## Elastic constant C12, transverse speed of sound and elastic constant C44 for a set of crystals of two elements

Calculations with PET-OMat-S+D3(BJ) in UPET have given us the elastic constant C12, transverse speed of sound and elastic constant C44 of 9 crystals of two elements, which are set out in the table below.

```
crystal     structure  C12 (GPa)  transverse speed of sound (km/s)  C44 (GPa)
BaSe        rock salt      12.19                             2.093         14
Li2S     antifluorite      24.00                             4.529         38
MgTe2            Pa-3      29.09                             2.176         28
GaAs             Pa-3      37.65                             2.617         39
AlSb      zinc blende      41.36                             2.579         37
CdS       zinc blende      51.46                             1.889         25
GaP       zinc blende      58.59                             3.515         66
BP        zinc blende      75.70                             7.148        178
InN       zinc blende     105.68                             2.835         80
```

Among these crystals, BP has the highest transverse speed of sound, at 7.148 km/s, while CdS has the lowest, at 1.889 km/s. There is a general tendency for the transverse speed of sound to be higher where the elastic constant C44 is higher, even if not every crystal follows it. This tendency does not hold everywhere. InN has a higher elastic constant C44 than Li2S (80 GPa against 38 GPa), yet its transverse speed of sound of 2.835 km/s is lower than the 4.529 km/s of Li2S.